Table of formation energy, density and mean nearest-neighbour distance for crystals that contain ruthenium

The table lists the formation energy, density and mean nearest-neighbour distance of 13 crystals that contain ruthenium, calculated with MACE-MPA-0 in MACE 0.3.16. The column of mean atomic mass is derived from the formula alone and involves no calculation.

| crystal | formation energy (eV/atom) | density (g/cm³) | mean nearest-neighbour distance (Å) | mean atomic mass (u) |
|---|---|---|---|---|
| Ca2RuO4 (Cmce) | -2.2565 | 4.57 | 2.0849 | 35.0 |
| BaRu2As2 (I4/mmm) | -0.7071 | 7.37 | 2.6559 | 97.9 |
| RhRu (WC type) | 0.0312 | 12.16 | 2.6730 | 102.0 |
| LaRu2Ge2 (I4/mmm) | -0.6960 | 8.37 | 2.6427 | 97.3 |
| NbRuO4 (Cmmm) | -1.9066 | 6.12 | 2.0332 | 43.0 |
| ZrRuN2 (R-3m) | -0.6190 | 8.40 | 2.1940 | 55.1 |
| Ni2PtRu3Si3 (Amm2) | -0.5030 | 10.21 | 2.3342 | 77.8 |
| Ru2Pb2O5 (P4/mmm) | -0.9054 | 9.22 | 2.1555 | 77.4 |
| Al2RuN3 (Pmmn) | -0.5546 | 6.17 | 2.0121 | 32.8 |
| PtRu2 (R32) | 0.0605 | 15.41 | 2.7030 | 132.4 |
| RuGe (P2_13) | -0.2903 | 9.86 | 2.4742 | 86.8 |
| Ba3LiRu2O9 (P6_3/mmc) | -2.0335 | 5.91 | 2.1498 | 51.0 |
| RuSi (P6_3/mmc) | -0.0832 | 6.30 | 2.3474 | 64.6 |

The largest mean nearest-neighbour distance in the table belongs to PtRu2, at 2.7030 Å, and the smallest to Al2RuN3, at 2.0121 Å. Crystals with a larger mean nearest-neighbour distance mostly have a higher mean atomic mass as well. Ca2RuO4 and NbRuO4 go against this tendency. The mean nearest-neighbour distance of Ca2RuO4 is larger (2.0849 Å against 2.0332 Å), yet its mean atomic mass is lower: 35.0 u against 43.0 u.